**Sheets that contain selenium and their calculated minimum direct gap, mean nearest-neighbour distance and electron affinity**

The table below lists the minimum direct gap, mean nearest-neighbour distance and electron affinity of 9 sheets that contain selenium, all calculated with PBE+D3(BJ) in the unnamed code.

```
crystal                             form  minimum direct gap (eV)  mean nearest-neighbour distance (Å)  electron affinity (eV)
WSeS                            4 layers                      1.4                                2.450                   3.898
MoSe2                           5 layers                      1.5                                2.527                   4.095
TiPtSnSe6                       3 layers                      0.5                                2.547                   4.885
PtSnSe4                         3 layers                      0.5                                2.561                   4.906
HfSe2      parallel, Se over a deeper Se                      1.4                                2.673                   5.021
Zr2HfSe6                    single layer                      1.2                                2.678                   5.090
Zr3HfSe8                        2 layers                      0.3                                2.679                   5.198
Sb2Se3                          4 layers                      0.9                                2.680                   4.198
SnSe2                           5 layers                      0.8                                2.730                   5.292
```

There is a general tendency in the table for the electron affinity to be larger when the mean nearest-neighbour distance is larger. Sb2Se3 and HfSe2 go against this trend. Sb2Se3 has the larger mean nearest-neighbour distance of the two (2.680 Å against 2.673 Å), yet its electron affinity, 4.198 eV, is smaller than that of HfSe2, 5.021 eV. Of the crystals listed, SnSe2 has the largest mean nearest-neighbour distance, 2.730 Å, and WSeS the smallest, 2.450 Å.